Using the unnamed code, we computed the static permittivity, refractive index and density of 9 crystals that contain selenium at the r2SCAN level. The results are listed in the table.

```
crystal      structure  static relative permittivity  long-wavelength refractive index  density (g/cm³)
Zn2TeSe          I-42d                          10.2                             2.684             5.49
In4Se5S             P1                          12.5                             2.536             5.05
La2HSeSF          P3m1                          16.7                             2.489             5.73
Ge2Se3S             C2                           9.0                             2.493             4.21
Li2Ga2SeS3          C2                           7.5                             2.184             3.28
Al2Ag2TeSe3         C2                           8.8                             2.548             5.05
Al2TeSe4          I4/m                          16.7                             2.753             4.38
Zn2SeS           I-42d                           9.0                             2.432             4.76
Na4SeSO8          F222                           5.7                             1.513             2.98
```

- Of all entries, the density is highest for La2HSeSF, at 5.73 g/cm³, and lowest for Na4SeSO8, at 2.98 g/cm³.
- A higher density is, for most of the crystals, accompanied by a higher static permittivity.
- For Zn2TeSe and Al2TeSe4 the trend is reversed: Zn2TeSe has the higher density of the two (5.49 g/cm³ against 4.38 g/cm³), while its static permittivity is lower (10.2 against 16.7).